For 15 crystals that contain gallium, the table gives the elastic constant C12 and Poisson's ratio. These are calculated values, obtained with MACE-MPA-0+D3(BJ) in MACE 0.3.16. The column with the mean atomic mass needs no calculation, since it follows from the formula.

```
crystal	structure	C12 (GPa)	mean atomic mass (u)	Poisson's ratio
Al5GaN6	R32	237	24.1	0.2791
Sc2GaInO6	P-6m2	161	37.0	0.3331
LuGaIn2O6	R3	145	57.0	0.3189
La2AlGaO6	R-3	140	47.1	0.2869
Y2GaInO6	R3	133	45.8	0.3289
Ga5BN6	R3	132	37.0	0.2571
GaTlCu2S4	I-4	62	66.2	0.3559
GaAs	wurtzite	58	72.3	0.3029
GaSb	zinc blende	45	95.7	0.2967
GaIn3Sb4	P-43m	40	112.7	0.3246
GaAlAs2	P-4m2	38	61.6	0.3078
Mg2Ga2Te2S3	P-3m1	38	59.9	0.3052
GaIn3S4	P3m1	28	67.8	0.2280
Ga2In2Te3S	R3m	21	98.0	0.2501
GaIn3Te2SeS	P3m1	18	97.6	0.3001
```

Of all the crystals listed, Al5GaN6 has the highest elastic constant C12 (237 GPa) and GaIn3Te2SeS the lowest (18 GPa). Crystals with a higher elastic constant C12 mostly have a lower mean atomic mass, though the trend is not strict.

One exception is GaAs, with an elastic constant C12 of 58 GPa and a mean atomic mass of 72.3 u, compared with Mg2Ga2Te2S3, with an elastic constant C12 of 38 GPa and a mean atomic mass of 59.9 u. Its elastic constant C12 is higher, but its mean atomic mass is higher. Averaged over the 4 crystals that contain oxygen, the elastic constant C12 is 145 GPa. For the rest of the table it is 65 GPa.

These calculations do not settle whether each crystal can be made. A few of them have so far been described only on paper.